# Crystals that contain cadmium: band gaps

This brief covers 9 crystals that contain cadmium. The band gaps in the table come from my r2SCANh calculations in VASP. I used structures that had already been relaxed with PBE. The mean atomic mass needs no calculation. It is fixed by the formula.

\begin{tabular}{lrr}
\hline
crystal & band gap (eV) & mean atomic mass (u) \\
\hline
Zn3CdSeS3 (Amm2) & 2.132 & 60 \\
MgCd2O3 (P3m1) & 1.381 & 50 \\
ZnCdSeS (Pmm2) & 1.957 & 72 \\
CdHg4Te5 (I-4m2) & 0.169 & 155 \\
CdHg4Se5 (I-4m2) & 0.160 & 131 \\
Cd4Te3Se (R3m) & 1.202 & 114 \\
Zn2Cd2Te3Se (R3m) & 1.402 & 102 \\
CdHg4S5 (I-4m2) & 0.432 & 108 \\
ZnCdTe2 (P-4m2) & 1.753 & 108 \\
\hline
\end{tabular}

The band gap is largest for Zn3CdSeS3 and smallest for CdHg4Se5, at 2.132 eV and 0.160 eV respectively. Where the mean atomic mass is higher, the band gap is usually smaller. I note an exception in ZnCdSeS and MgCd2O3. The mean atomic mass is 72 u for ZnCdSeS and 50 u for MgCd2O3, and the band gap is 1.957 eV and 1.381 eV, so the band gap of ZnCdSeS is larger. Down the group, the band gap goes up and down rather than steadily: CdHg4S5 0.432 eV, CdHg4Se5 0.160 eV, CdHg4Te5 0.169 eV. The 3 crystals that contain mercury have a mean band gap of 0.254 eV. The others average 1.638 eV.